Listed below are the refractive index, Young's modulus and formation energy of 12 crystals of space group Fm-3m. All values were calculated with PBEsol in Quantum ESPRESSO 7.5.

| crystal | long-wavelength refractive index | Young's modulus (GPa) | formation energy (eV/atom) |
|---|---|---|---|
| Na2PtH6 | 1.85 | 40.7 | −0.412 |
| Ba2TiSnO6 | 2.31 | 252.7 | −2.772 |
| Cs2SiF6 | 1.43 | 18.6 | −3.215 |
| K2PdF6 | 1.54 | 25.2 | −2.108 |
| RbKCd2F6 | 1.55 | 61.5 | −2.412 |
| BaCaLi2H6 | 2.34 | 107.8 | −0.533 |
| NaPF6 | 1.29 | 24.4 | −2.773 |
| Cs2MgZnF6 | 1.62 | 94.1 | −2.864 |
| Ca2OsH6 | 2.18 | 107.1 | −0.671 |
| Ba2ZrTiO6 | 2.37 | 262.4 | −3.298 |
| RbKMg2F6 | 1.48 | 114.8 | −3.290 |
| Ba2TiPbO6 | 2.47 | 212.6 | −2.505 |

- In the table, the highest Young's modulus belongs to Ba2ZrTiO6 (262.4 GPa) and the lowest Young's modulus to Cs2SiF6 (18.6 GPa).
- Where the Young's modulus is higher, the refractive index is mostly higher as well.
- One exception is RbKMg2F6, whose Young's modulus (114.8 GPa) is higher than that of Na2PtH6 (40.7 GPa) while its refractive index (1.48) is lower than that of Na2PtH6 (1.85).
- The mean Young's modulus is 242.6 GPa for the 3 crystals that contain oxygen and 66.0 GPa for the others.